## Results for crystals that contain copper: Young's modulus and volume per atom

The table lists Young's modulus and volume per atom for 12 crystals that contain copper, calculated with CHGNet 0.3.0 in the chgnet package. Mean atomic masses are derived from the formulas, not from the calculations.

```
crystal          structure  Young's modulus (GPa)  mean atomic mass (u)  volume per atom (Å³)
CaCuO2              P4/mmm                    120                 33.91                  12.0
GaCuW2O8                P2                    114                 52.41                  11.3
GaInCu2W4O16            C2                     91                 54.29                  11.8
CoCuRh4O8            F-43m                     79                 47.29                  11.4
NiCuO4                Imma                     79                 31.04                  11.3
MgCd2CuO4              R3m                     53                 47.08                  14.5
MgCuO2                P3m1                     51                 29.96                  11.9
ZnCu             CsCl type                     42                 64.46                  13.0
CuCl              wurtzite                     34                 49.50                  19.7
MnCuSb        half-Heusler                     32                 80.08                  18.6
ZnCu2GeS4            I-42m                     30                 49.17                  19.0
Cu2O                 Pn-3m                      5                 47.70                  13.1
```

The Young's modulus ranges from 5 GPa for Cu2O to 120 GPa for CaCuO2. A higher Young's modulus mostly goes with a smaller volume per atom in this table.

The tendency does not hold for CaCuO2 compared with NiCuO4. With Young's modulus values of 120 GPa and 79 GPa, their volumes per atom are 12.0 Å³ and 11.3 Å³, so the volume per atom of CaCuO2 is larger. The comparison of CuCl with Cu2O runs against the tendency too: Young's modulus is 34 GPa for CuCl and 5 GPa for Cu2O, so CuCl has the higher Young's modulus, but volume per atom is 19.7 Å³ for CuCl and 13.1 Å³ for Cu2O, which makes it larger for CuCl. Mean Young's modulus: 74 GPa for the 8 crystals that contain oxygen, 34 GPa for the remaining ones. Limitation: calculations like these say nothing about whether every crystal listed can be made. Several exist only on paper.